The density and net spin moment per atom of 8 crystals that contain tellurium are given in the table below. None of these values is measured: each was calculated with vdW-DF-C09 in SIESTA 5.4.2.

```
crystal     structure  density (g/cm³)  net moment per atom (μB)
Re2TeS3          P3m1             8.84                     0.000
VWTe2Se2        P-6m2             8.06                     0.148
VWTe2Se2         P3m1             8.00                     0.142
VWTe2SeS         P3m1             7.72                     0.141
VWTe2S2          P3m1             7.42                     0.117
MnTe        NiAs type             7.02                     1.962
VTe2        CdI2 type             6.81                     0.341
Ti2FeTe3Se         Cm             6.66                     0.341
```

There is a general tendency for the net spin moment per atom to be smaller where the density is higher. One exception concerns VWTe2Se2 (P-6m2) and VWTe2S2. The density is higher for VWTe2Se2 (P-6m2) (8.06 g/cm³) than for VWTe2S2 (7.42 g/cm³), while the net spin moment per atom of VWTe2Se2 (P-6m2), at 0.148 μB, is larger than that of VWTe2S2, at 0.117 μB. For the 5 crystals that contain vanadium, the average net spin moment per atom comes to 0.178 μB, against 0.768 μB for the remaining crystals. The net spin moment per atom ranges from 0.000 μB for Re2TeS3 up to 1.962 μB for MnTe.